For 10 crystals of space group C2/m that contain oxygen, the formation energy and volume per atom were calculated with MACE-MPA-0, using MACE, and are listed in the table. The mean atomic mass in the table follows from the chemical formula alone.

| crystal | formation energy (eV/atom) | volume per atom (Å³) | mean atomic mass (u) |
|---|---|---|---|
| ZnCd5O6 | -1.175 | 13.0 | 60.3 |
| Zn6GeO7 | -1.308 | 10.7 | 41.2 |
| LiBiO3 | -1.330 | 14.1 | 52.8 |
| MgCd6O7 | -1.366 | 13.1 | 57.9 |
| Li2CO3 | -1.953 | 9.5 | 12.3 |
| BaSbO3 | -2.169 | 16.0 | 61.4 |
| KZr2BiO6 | -2.621 | 18.9 | 52.7 |
| HfCdO3 | -2.633 | 14.6 | 67.8 |
| KHf2TiO6 | -3.123 | 15.3 | 54.0 |
| Y2Hf2O7 | -3.671 | 16.6 | 58.8 |

Crystals with a higher formation energy tend to have a smaller volume per atom. The trend does not hold for ZnCd5O6 and Li2CO3. Although ZnCd5O6 has a higher formation energy (-1.175 eV/atom versus -1.953 eV/atom), its volume per atom is larger, at 13.0 Å³ compared with 9.5 Å³. BaSbO3 and HfCdO3 likewise depart from the pattern. The formation energy is higher for BaSbO3 (-2.169 eV/atom) than for HfCdO3 (-2.633 eV/atom), whereas the volume per atom is larger for BaSbO3 (16.0 Å³) than for HfCdO3 (14.6 Å³). Of all entries, Li2CO3 shows the smallest volume per atom, 9.5 Å³, while KZr2BiO6 shows the largest, 18.9 Å³. Compare KZr2BiO6 (formation energy -2.621 eV/atom, volume per atom 18.9 Å³) with HfCdO3 (formation energy -2.633 eV/atom, volume per atom 14.6 Å³): the first property is nearly equal, the second is not.